**Formation energy, volume per atom, maximum zone-centre phonon frequency without LO shift and minimum optical phonon frequency of crystals of space group Pmm2**

Here are 12 crystals of space group Pmm2 together with their formation energy, volume per atom, maximum zone-centre phonon frequency without LO shift and minimum optical phonon frequency. These values are calculated, not measured: the method is MACE-MPA-0, and the program is MACE 0.3.16.

| crystal | formation energy (eV/atom) | volume per atom (Å³) | max. phonon at Γ, no LO shift (cm⁻¹) | min. optical phonon at Γ (cm⁻¹) |
|---|---|---|---|---|
| ZrHfNb2N4 | -1.4115 | 11.3 | 636.99 | 141.81 |
| FeCoNi6 | -0.0351 | 11.0 | 276.43 | 138.78 |
| ZrHf2VN4 | -1.5900 | 11.3 | 532.84 | 82.50 |
| GaInAsP | -0.2929 | 25.1 | 309.24 | 72.09 |
| Zr2TiNbSi4 | -0.5228 | 16.7 | 348.97 | 60.06 |
| Ta3Nb3In2 | 0.0630 | 18.8 | 96.19 | 32.20 |
| Zn3BiP | 0.0365 | 22.7 | 260.04 | 20.00 |
| Ta2S5 | -0.5954 | 22.6 | 389.60 | -79.84 |
| Ca2HfSnO6 | -2.8558 | 13.9 | 770.39 | -154.19 |
| LuSc6AlN8 | -1.8109 | 11.4 | 645.75 | -166.57 |
| YSc6AlN8 | -1.7620 | 11.6 | 641.04 | -197.88 |
| AuSn2AsO6 | -1.0987 | 13.7 | 699.62 | -213.38 |

If we sort by formation energy, Ta3Nb3In2 comes out on top with 0.0630 eV/atom and Ca2HfSnO6 ends up last with -2.8558 eV/atom. As a rule, a higher formation energy tends to come with a lower maximum zone-centre phonon frequency without LO shift in this table, though not in every case. Compare AuSn2AsO6 and ZrHf2VN4. AuSn2AsO6 has the higher formation energy, -1.0987 eV/atom against -1.5900 eV/atom. But its maximum zone-centre phonon frequency without LO shift, 699.62 cm⁻¹, is higher than the 532.84 cm⁻¹ of ZrHf2VN4. Before going on, check the phonon frequencies for negative values. A negative value here means the frequency is imaginary, and that in turn means the structure is not stable in this form.